### Films with (11-20) faces and their mean nearest-neighbour distance and surface energy

Here you find calculated mean nearest-neighbour distance and surface energy for 19 films with (11-20) faces. The method is PET-OMat-S, and the program is UPET.

<table>
<tr><th>crystal</th><th>crystal structure</th><th>film</th><th>mean nearest-neighbour distance (Å)</th><th>surface energy (J/m²)</th></tr>
<tr><td>GaIn2Sb2As(11-20)</td><td>P3m1</td><td>6.6 Å</td><td>2.6849</td><td>0.4</td></tr>
<tr><td>Al3GaSb4(11-20)</td><td>R3m</td><td>11.0 Å</td><td>2.6805</td><td>0.5</td></tr>
<tr><td>Ni2Ru2SiGe(11-20)</td><td>P3m1</td><td>6.2 Å</td><td>2.4275</td><td>1.6</td></tr>
<tr><td>CdSnP2(11-20)</td><td>P3m1</td><td>4.1 Å</td><td>2.4692</td><td>0.4</td></tr>
<tr><td>LiPd(11-20)</td><td>WC type</td><td>6.9 Å</td><td>2.6119</td><td>1.1</td></tr>
<tr><td>CoNiPd(11-20)</td><td>P3m1</td><td>6.5 Å</td><td>2.4336</td><td>1.9</td></tr>
<tr><td>Al2CO(11-20)</td><td>P-6m2</td><td>3.5 Å</td><td>1.9069</td><td>1.2</td></tr>
<tr><td>GaInAs2(11-20)</td><td>R3m</td><td>10.4 Å</td><td>2.5270</td><td>0.4</td></tr>
<tr><td>MoC(11-20)</td><td>WC type</td><td>7.3 Å</td><td>2.1103</td><td>3.5</td></tr>
<tr><td>MgGeN2(11-20)</td><td>P3m1</td><td>9.7 Å</td><td>1.8701</td><td>1.1</td></tr>
<tr><td>GdZnSi(11-20)</td><td>P-6m2</td><td>8.2 Å</td><td>2.6047</td><td>1.3</td></tr>
<tr><td>GaAlAs2(11-20)</td><td>R3m</td><td>4.1 Å</td><td>2.4229</td><td>0.5</td></tr>
<tr><td>In4AsP2N(11-20)</td><td>R3m</td><td>4.0 Å</td><td>2.3762</td><td>0.3</td></tr>
<tr><td>Al2Ga2PdGe(11-20)</td><td>R3m</td><td>8.6 Å</td><td>2.5488</td><td>0.7</td></tr>
<tr><td>Al2SbAs(11-20)</td><td>R3m</td><td>4.2 Å</td><td>2.4816</td><td>0.5</td></tr>
<tr><td>Sc2V(11-20)</td><td>P-6m2</td><td>4.7 Å</td><td>2.7035</td><td>1.1</td></tr>
<tr><td>AlCu(11-20)</td><td>R-3m</td><td>4.2 Å</td><td>2.5760</td><td>1.3</td></tr>
<tr><td>RbLaO2(11-20)</td><td>R-3m</td><td>5.6 Å</td><td>2.4780</td><td>0.8</td></tr>
<tr><td>MgHg2S3(11-20)</td><td>P3m1</td><td>6.2 Å</td><td>2.4683</td><td>0.3</td></tr>
</table>

MgGeN2(11-20) has the smallest mean nearest-neighbour distance of all entries. Sc2V(11-20) has the largest mean nearest-neighbour distance. Knowing the mean nearest-neighbour distance of a crystal in this table does not help you guess its surface energy. Compare CoNiPd(11-20) and GaAlAs2(11-20). The mean nearest-neighbour distance is nearly equal (2.4336 Å and 2.4229 Å). The surface energy, however, is 1.9 J/m² and 0.5 J/m².